**Table of maximum gap near the Fermi level and maximum atomic spin moment for point defects in crystals that contain oxygen**

Listed here are 12 point defects in crystals that contain oxygen together with their maximum gap near the Fermi level and maximum atomic spin moment, each obtained from a PBE0 calculation in the unnamed plane-wave code. Structural relaxation had been done earlier, with PBE.

```
crystal    crystal structure                                                                       defect  max. gap near the Fermi level (eV)  max. spin moment of an atom (μB)
MnO2                  P4_2nm                                                    P-doped, cell of 36 atoms                               1.581                              3.16
SrCeO3                  P3m1  Cu interstitial, −1.5% biaxial strain in the (0001) plane, cell of 46 atoms                               1.632                              0.31
TiO2                    Pnnm        Ti vacancy, +1.5% biaxial strain in the (100) plane, cell of 47 atoms                               2.130                              0.54
Ni3SO6                    R3                                                    N-doped, cell of 40 atoms                               2.290                              1.71
TaAlN2O                   Cc                                                   Ti-doped, cell of 30 atoms                               2.665                              0.59
ZrHfTi2O8               Pmm2                                                    P-doped, cell of 24 atoms                               2.700                              0.47
Mg3Zn2O5                R-3m                                                    N-doped, cell of 40 atoms                               2.766                              0.57
Ba2TiSnO6              Fm-3m                                                   Fe-doped, cell of 40 atoms                               3.023                              3.69
Al3InO6                   R3                                                 In vacancy, cell of 39 atoms                               3.518                              0.64
ZrHfSi2O8              I-4m2                                   Si vacancy (site 1 of 2), cell of 35 atoms                               3.587                              0.87
ScPO4                    I-4                                                   Pb-doped, cell of 24 atoms                               4.541                              0.13
YScSi2O7                  C2                                                   Ga-doped, cell of 33 atoms                               5.336                              0.62
```

In this table, the maximum gap near the Fermi level and the maximum atomic spin moment show no clear relation to each other. At 5.336 eV, the maximum gap near the Fermi level of Ga-doped YScSi2O7 is the largest listed here. The smallest value, 1.581 eV, is that of P-doped MnO2.